Calculated band gaps of crystals of three elements

Calculations with HSE06 in the unnamed code provided the band gaps of 10 crystals of three elements, which are presented in the following table. The crystal structures used in these calculations had previously been relaxed with r2SCAN. Unlike the other columns, the mean atomic mass is not a result of the calculations but is obtained from the formula of each crystal.

\begin{tabular}{lrrr}
\hline
crystal & structure & mean atomic mass (u) & band gap (eV) \\
\hline
Ti3AlN2 & P6\_3/mmc & 33.10 & 0.00 \\
CdSiN2 & P-6m2 & 42.13 & 0.00 \\
RbBiO2 & R-3m & 81.61 & 1.70 \\
Zr3HfSi8 & Cm & 56.40 & 0.00 \\
Ba2IrO4 & I4/mmm & 75.84 & 0.00 \\
SiSn3O8 & C2/m & 42.68 & 3.25 \\
HfZnO3 & R-3 & 58.37 & 5.74 \\
LiInSe2 & I-42d & 69.93 & 2.57 \\
LaNiBi & half-Heusler & 135.53 & 0.59 \\
Be4S3O & P-43m & 18.53 & 3.52 \\
\hline
\end{tabular}

Taken across the table, band gap and mean atomic mass vary without any evident pattern between them. The mean band gap is 2.84 eV for the 5 entries that contain oxygen and 0.63 eV for all other entries.